**Results for crystals that contain cobalt: net spin moment per atom and volume per atom**

We report the calculated net spin moment per atom and volume per atom of 9 crystals that contain cobalt. All values come from PBE+U runs in VASP 6.6.1.

<table>
<tr><th>crystal</th><th>structure</th><th>net moment per atom (μB)</th><th>volume per atom (Å³)</th></tr>
<tr><td>EuCo4Sn6</td><td>I-42m</td><td>0.000</td><td>19.66</td></tr>
<tr><td>KCoPdF5</td><td>Imma</td><td>0.000</td><td>15.60</td></tr>
<tr><td>Co2Ge4Pb3O14</td><td>P1</td><td>0.348</td><td>14.06</td></tr>
<tr><td>Li2Co2Ge2O7</td><td>Ama2</td><td>0.000</td><td>13.80</td></tr>
<tr><td>Sr5Cr3Co2O14</td><td>P1</td><td>0.250</td><td>13.42</td></tr>
<tr><td>MgCo2SnO6</td><td>Amm2</td><td>0.000</td><td>11.56</td></tr>
<tr><td>MgCr8Co3O16</td><td>P-4m2</td><td>0.536</td><td>10.86</td></tr>
<tr><td>Mn6CoBiO12</td><td>P1</td><td>1.300</td><td>10.76</td></tr>
<tr><td>LaMn5Co2O12</td><td>C2/m</td><td>1.200</td><td>10.57</td></tr>
</table>

With similar volumes per atom of 10.86 Å³ and 10.76 Å³, MgCr8Co3O16 and Mn6CoBiO12 still differ markedly in net spin moment per atom: 0.536 μB against 1.300 μB. A larger volume per atom mostly goes with a smaller net spin moment per atom. The trend does not hold for Co2Ge4Pb3O14 and MgCo2SnO6. Although the volume per atom of Co2Ge4Pb3O14 is larger (14.06 Å³ versus 11.56 Å³), its net spin moment per atom, 0.348 μB, is larger than that of MgCo2SnO6, 0.000 μB.